Listed here are 15 point defects in crystals that contain sulfur with their defect formation energy and maximum shift of a host atom. The values come from calculations with PBE+D3(BJ), run in GPAW.

<table>
<tr><th>crystal</th><th>crystal structure</th><th>defect</th><th>defect formation energy (eV)</th><th>max. shift of a host atom (Å)</th></tr>
<tr><td>TaWMo2S8</td><td>Pmm2</td><td>Ta-on-Mo antisite (site 1 of 2), cell of 24 atoms</td><td>-0.46</td><td>0.030</td></tr>
<tr><td>TaW3SeS7</td><td>P3m1</td><td>S vacancy (site 5 of 7), cell of 35 atoms</td><td>3.69</td><td>0.035</td></tr>
<tr><td>HfReSe2S2</td><td>P-6m2</td><td>S-on-Se antisite, cell of 24 atoms</td><td>-0.67</td><td>0.045</td></tr>
<tr><td>MoSeS</td><td>P-6m2</td><td>S vacancy, cell of 23 atoms</td><td>3.54</td><td>0.046</td></tr>
<tr><td>ZrHf2S6</td><td>P-3m1</td><td>Hf vacancy, cell of 35 atoms</td><td>9.19</td><td>0.063</td></tr>
<tr><td>VMoSe2S2</td><td>P-6m2</td><td>V vacancy, cell of 23 atoms</td><td>5.40</td><td>0.102</td></tr>
<tr><td>TaMoSeS3</td><td>P3m1</td><td>Mo vacancy, cell of 23 atoms</td><td>5.78</td><td>0.112</td></tr>
<tr><td>ZrTiSe2S2</td><td>P3m1</td><td>S vacancy (next to 3 Ti), −3% biaxial strain in the (0001) plane, cell of 23 atoms</td><td>3.26</td><td>0.187</td></tr>
<tr><td>Zr2WMoS8</td><td>P3m1</td><td>S vacancy (site 6 of 8), cell of 35 atoms</td><td>2.74</td><td>0.260</td></tr>
<tr><td>Al4SeS3</td><td>P3m1</td><td>Se vacancy, cell of 31 atoms</td><td>2.87</td><td>0.276</td></tr>
<tr><td>GeSeS</td><td>P3m1</td><td>S interstitial, cell of 25 atoms</td><td>0.57</td><td>0.472</td></tr>
<tr><td>PtSnS4</td><td>P2/m</td><td>S vacancy (next to 1 Pt and 2 Sn), cell of 23 atoms</td><td>1.86</td><td>0.736</td></tr>
<tr><td>Ga3In5Se5S3</td><td>Cm</td><td>Se-on-In antisite (site 5 of 5), cell of 32 atoms</td><td>2.12</td><td>1.189</td></tr>
<tr><td>W2SeS3</td><td>P3m1</td><td>O interstitial, cell of 25 atoms</td><td>0.76</td><td>1.417</td></tr>
<tr><td>Ga4TeSe2S</td><td>P3m1</td><td>Ga vacancy (site 3 of 4), cell of 31 atoms</td><td>1.24</td><td>1.567</td></tr>
</table>

In this set the maximum shift of a host atom is largest for the Ga vacancy in Ga4TeSe2S (1.567 Å) and smallest for the Ta-on-Mo antisite in TaWMo2S8 (0.030 Å). Across these crystals, maximum shifts of a host atom and defect formation energies vary without evident connection. The 5 crystals that contain molybdenum have a mean maximum shift of a host atom of 0.110 Å. The others average 0.599 Å.

For these energies, the defects are taken as neutral and atoms are exchanged with the pure elements.